# Computed maximum atomic spin moment and gap between filled and empty levels for a set of point defects in crystals that contain strontium

This memo collects calculated maximum atomic spin moment and gap between filled and empty levels for 9 point defects in crystals that contain strontium. The calculations were run with HSEsol in VASP 6.6.1. The structures used here come from an earlier relaxation with r2SCAN.

| crystal | crystal structure | defect | max. spin moment of an atom (μB) | gap between filled and empty levels (eV) |
|---|---|---|---|---|
| Sr2TaInO6 | C2/m | Sr vacancy, cell of 29 atoms | 0.54 | 0.0 |
| SrTiO3 | I4/mcm | Na-doped, cell of 40 atoms | 0.35 | 0.0 |
| Sr3BPO3 | P6_3/mmc | 12.5% S | 0.01 | 0.0 |
| SrCaTi2O6 | I-42m | Ti vacancy, cell of 39 atoms | 0.44 | 0.3 |
| SrC2 | I4/mmm | C vacancy, cell of 47 atoms | 0.91 | 0.4 |
| Sr2ZrTiO6 | I4/m | Ti-on-Sr antisite, cell of 30 atoms | 0.92 | 0.7 |
| SrWO4 | I4_1/a | V-doped, cell of 24 atoms | 0.25 | 0.7 |
| SrCu2O2 | I4_1/amd | 12.5% N | 0.40 | 1.1 |
| SrTi2PbO6 | Pmm2 | 8.33% N | 0.50 | 1.2 |

There is no clear connection between the gap between filled and empty levels and the maximum atomic spin moment of these crystals.